Table of minimum direct gaps, crystals that contain bismuth

For 10 crystals that contain bismuth, the minimum direct gaps were calculated with r2SCAN0 using VASP 6.6.1. The results are collected in the following table. Structural relaxation was carried out separately, with PBE, before the present calculations. The column for mean atomic mass requires no calculation of the kind described above. It is determined by the formula.

```
crystal,structure,mean atomic mass (u),minimum direct gap (eV)
YScAlBiO6,R3,46.58,4.6
AlGaBiSb,Pmm2,106.86,0.2
ScInBi2O6,R3,67.37,5.4
LuScAlBiO6,R3,55.19,4.7
ScAlGaBiO6,R3,44.66,5.4
CuBiS2,I-42d,84.16,2.1
VBi2AsO8,I-4,55.98,4.6
KMgBi,P4/nmm,90.79,1.9
LaScAlBiO6,R3,51.58,4.8
AlGaBiP,Pmm2,84.16,1.0
```

Of the crystals in the table, 6 contain oxygen. Their mean minimum direct gap is 4.9 eV, while that of the other crystals is 1.3 eV. The minimum direct gap and the mean atomic mass tend to move in opposite directions: where the minimum direct gap is larger, the mean atomic mass is mostly lower. Comparing ScInBi2O6 with YScAlBiO6 gives a counterexample. The minimum direct gap is larger for ScInBi2O6 (5.4 eV against 4.6 eV), while the mean atomic mass is higher (67.37 u against 46.58 u).

Calculations of this kind do not establish whether all of these crystals can be made, and some of them exist only on paper.